### Crystals of space group P6_3/mmc: mean nearest-neighbour distance and elastic constant C13

The table below lists the mean nearest-neighbour distance and elastic constant C13 of 8 crystals of space group P6_3/mmc, calculated with PBEsol in the unnamed code.

```
crystal,mean nearest-neighbour distance (Å),C13 (GPa)
TaB2,1.95,147.08
WN,2.16,233.11
TiAlMo2C2,2.22,145.92
Ti2AlN,2.25,94.74
YNbN2,2.26,137.33
LiNbCl3,2.34,12.60
Ti2InB,2.40,53.98
ScInS2,2.69,30.50
```

Crystals with a larger mean nearest-neighbour distance tend to have a lower elastic constant C13. An exception: WN has a larger mean nearest-neighbour distance than TaB2 (2.16 Å and 1.95 Å), but the elastic constant C13 of WN, 233.11 GPa, is higher than that of TaB2, 147.08 GPa. At one end of the mean nearest-neighbour distance range stands ScInS2 with 2.69 Å. At the other end stands TaB2 with 1.95 Å.